### How crystals of space group Cm that contain oxygen compare in Debye temperature, bulk modulus, Young's modulus and density

For 14 crystals of space group Cm that contain oxygen, we calculated the Debye temperature, bulk modulus, Young's modulus and density with MACE-MPA-0, using MACE, and gathered the results in the table.

| crystal | elastic Debye temperature (K) | bulk modulus (GPa) | Young's modulus (GPa) | density (g/cm³) |
|---|---|---|---|---|
| MgBeO2 | 732.9 | 144.85 | 162.65 | 2.85 |
| Mg5ZnAl3GaO12 | 543.4 | 151.94 | 128.27 | 3.62 |
| MgTi2ZnO6 | 513.8 | 106.99 | 126.79 | 3.89 |
| Li3AlGa2O6 | 506.5 | 84.43 | 105.84 | 3.57 |
| Lu2SiGeO7 | 435.3 | 147.77 | 161.49 | 6.43 |
| BaSrZrRuO6 | 430.4 | 125.32 | 153.61 | 6.08 |
| Zn5CoO6 | 393.7 | 130.55 | 108.25 | 5.39 |
| Mg2Zn5CdO8 | 378.6 | 115.91 | 94.87 | 4.97 |
| MnZn5O6 | 376.3 | 126.92 | 97.66 | 5.21 |
| MgZn6CdO8 | 366.4 | 117.48 | 94.78 | 5.29 |
| Lu3AlO6 | 343.1 | 74.37 | 120.23 | 7.95 |
| Zn6TeSO4 | 316.2 | 87.52 | 82.15 | 5.51 |
| LaBi3O8 | 283.0 | 79.82 | 93.65 | 7.99 |
| BaSr3I4O2 | 135.8 | 24.84 | 21.48 | 4.59 |

Mg5ZnAl3GaO12 has the highest bulk modulus in the table, at 151.94 GPa, and BaSr3I4O2 the lowest, at 24.84 GPa. There is a clear tendency here for a higher bulk modulus to come with a higher Debye temperature. Not every crystal fits. MnZn5O6 has a bulk modulus of 126.92 GPa and Li3AlGa2O6 one of 84.43 GPa, so the bulk modulus of MnZn5O6 is higher. Yet the Debye temperature of MnZn5O6 is lower: 376.3 K against 506.5 K. Zn5CoO6 and MgTi2ZnO6 break the pattern too: Zn5CoO6 has the higher bulk modulus (130.55 GPa against 106.99 GPa), yet its Debye temperature is lower than that of MgTi2ZnO6 (393.7 K against 513.8 K).

Keep in mind that some of these crystals exist only on paper, and calculations like these cannot show whether all of them can be made.